**Computed density of states near the Fermi level, distance to the site's neighbours and maximum atomic spin moment of point defects in crystals that contain iron**

The table that follows gives calculated values of density of states near the Fermi level, distance to the site's neighbours and maximum atomic spin moment for 12 point defects in crystals that contain iron. All calculations were run in VASP 6.6.1 with r2SCAN.

```json
[
  {"crystal": "GaFe", "crystal structure": "CsCl type", "defect": "Li-doped, cell of 32 atoms", "DOS within 0.4 eV of the Fermi level (states/eV per atom)": 0.777, "mean distance to neighbours (Å)": 2.667, "max. spin moment of an atom (μB)": 2.65},
  {"crystal": "ThFe2", "crystal structure": "cubic Laves", "defect": "25% Hf", "DOS within 0.4 eV of the Fermi level (states/eV per atom)": 1.053, "mean distance to neighbours (Å)": 3.053, "max. spin moment of an atom (μB)": 2.43},
  {"crystal": "FeCo2O4", "crystal structure": "Imma", "defect": "12.5% Mn", "DOS within 0.4 eV of the Fermi level (states/eV per atom)": 0.203, "mean distance to neighbours (Å)": 2.000, "max. spin moment of an atom (μB)": 4.39},
  {"crystal": "Fe3O4", "crystal structure": "Fd-3m", "defect": "Cu-doped, cell of 28 atoms", "DOS within 0.4 eV of the Fermi level (states/eV per atom)": 0.342, "mean distance to neighbours (Å)": 1.973, "max. spin moment of an atom (μB)": 3.92},
  {"crystal": "FePd3", "crystal structure": "Cu3Au type", "defect": "12.5% Mn", "DOS within 0.4 eV of the Fermi level (states/eV per atom)": 0.712, "mean distance to neighbours (Å)": 2.756, "max. spin moment of an atom (μB)": 4.11},
  {"crystal": "Fe2Pd3Pt3", "crystal structure": "P4mm", "defect": "25% Cu", "DOS within 0.4 eV of the Fermi level (states/eV per atom)": 0.760, "mean distance to neighbours (Å)": 2.741, "max. spin moment of an atom (μB)": 3.52},
  {"crystal": "GaFe3", "crystal structure": "Fm-3m", "defect": "25% Sn", "DOS within 0.4 eV of the Fermi level (states/eV per atom)": 0.753, "mean distance to neighbours (Å)": 2.604, "max. spin moment of an atom (μB)": 2.68},
  {"crystal": "Sr2FeClO3", "crystal structure": "P4/nmm", "defect": "8.33% N", "DOS within 0.4 eV of the Fermi level (states/eV per atom)": 0.136, "mean distance to neighbours (Å)": 1.760, "max. spin moment of an atom (μB)": 3.98},
  {"crystal": "FeNi3", "crystal structure": "I4/mmm", "defect": "20% Cu", "DOS within 0.4 eV of the Fermi level (states/eV per atom)": 0.823, "mean distance to neighbours (Å)": 2.488, "max. spin moment of an atom (μB)": 3.08},
  {"crystal": "Ba2NbFeO6", "crystal structure": "P4/mmm", "defect": "8.33% Cl", "DOS within 0.4 eV of the Fermi level (states/eV per atom)": 0.199, "mean distance to neighbours (Å)": 2.623, "max. spin moment of an atom (μB)": 3.85},
  {"crystal": "MnFeNi2", "crystal structure": "P4/mmm", "defect": "25% Cu", "DOS within 0.4 eV of the Fermi level (states/eV per atom)": 0.595, "mean distance to neighbours (Å)": 2.583, "max. spin moment of an atom (μB)": 3.70},
  {"crystal": "Fe3Co2Ni", "crystal structure": "P4/mmm", "defect": "16.7% Cu, −3% biaxial strain in the (001) plane", "DOS within 0.4 eV of the Fermi level (states/eV per atom)": 0.656, "mean distance to neighbours (Å)": 2.475, "max. spin moment of an atom (μB)": 3.02}
]
```

A larger maximum atomic spin moment generally goes along with a lower density of states near the Fermi level in this table. The tendency is not without exceptions. Thus FePd3 with 12.5% Mn has a larger maximum atomic spin moment than Ba2NbFeO6 with 8.33% Cl (4.11 μB against 3.85 μB), yet its density of states near the Fermi level is higher: 0.712 states/eV per atom compared with 0.199 states/eV per atom.

Another departure concerns FeCo2O4 with 12.5% Mn, whose maximum atomic spin moment of 4.39 μB is larger than the 3.98 μB of Sr2FeClO3 with 8.33% N. Even so, the density of states near the Fermi level of FeCo2O4 with 12.5% Mn (0.203 states/eV per atom) is higher than that of Sr2FeClO3 with 8.33% N (0.136 states/eV per atom). Of the crystals listed, ThFe2 with 25% Hf has the highest density of states near the Fermi level, at 1.053 states/eV per atom, and Sr2FeClO3 with 8.33% N the lowest, at 0.136 states/eV per atom. Of the crystals listed, 4 contain oxygen. Their mean density of states near the Fermi level is 0.220 states/eV per atom, against 0.766 states/eV per atom for the remainder.